The table lists the density and band gap of 6 crystals of two elements, calculated with PBE in the unnamed code. Mean atomic masses were taken from the chemical formulas, not from the calculations.

```
crystal           density (g/cm³)  band gap (eV)  mean atomic mass (u)
MgH2 (Cmme)                   0.7           2.70                   8.8
In2Ge (P6_3/mmc)              6.6           0.00                 100.8
SnO2 (Cmm2)                   6.6           0.68                  50.2
Ba2Re (P6_3/mmc)              7.2           0.00                 153.6
Mo2Te (F-43m)                 8.8           0.24                 106.5
PtH2 (P6/mmm)                11.6           0.00                  65.7
```

Crystals with a higher mean atomic mass mostly had a smaller band gap. An exception appeared between Mo2Te and PtH2. The mean atomic mass was 106.5 u for Mo2Te and 65.7 u for PtH2, but the band gap was 0.24 eV and 0.00 eV, so the band gap of Mo2Te was larger.